# Crystals that contain cadmium: calculated effective hole mass and elastic constant C12

The table below lists the effective hole mass and elastic constant C12 of 12 crystals that contain cadmium, as calculated with PBEsol in the unnamed code.

```
crystal,structure,hole mass (mₑ),C12 (GPa)
Mg2CdHgTe4,P3m1,0.168,32.7
MgCd3Se2S2,P3m1,0.296,46.7
MgCd2HgS4,I-42m,0.399,53.3
Cd6SeS5,P3m1,0.348,50.6
GaInCdTe4,I-4,0.180,23.1
Mg2ZnCdSe4,I-42m,0.334,46.2
Zn2CdHgS4,P3m1,0.312,51.1
Zn5Cd2Te7,R3m,0.227,34.5
MgZn2CdS4,P3m1,0.510,52.1
ZnCd3Te4,P3m1,0.170,33.6
Zn3CdSeS3,P3m1,0.332,52.6
Al4CdAs4Te,R3m,0.318,41.0
```

For most pairs of crystals in the table, the one whose elastic constant C12 is higher also has the larger effective hole mass. One exception is Zn2CdHgS4 compared with Mg2ZnCdSe4. Although the elastic constant C12 of Zn2CdHgS4 is higher, at 51.1 GPa against 46.2 GPa, its effective hole mass of 0.312 mₑ is smaller than the 0.334 mₑ of Mg2ZnCdSe4. The comparison of MgCd3Se2S2 with Al4CdAs4Te gives another exception. Although the elastic constant C12 of MgCd3Se2S2 is higher at 46.7 GPa, against 41.0 GPa for Al4CdAs4Te, its effective hole mass of 0.296 mₑ is smaller than the 0.318 mₑ found for Al4CdAs4Te. The crystals MgZn2CdS4 and Zn3CdSeS3 have nearly the same elastic constant C12 (52.1 GPa and 52.6 GPa) but clearly different values of effective hole mass, 0.510 mₑ and 0.332 mₑ respectively.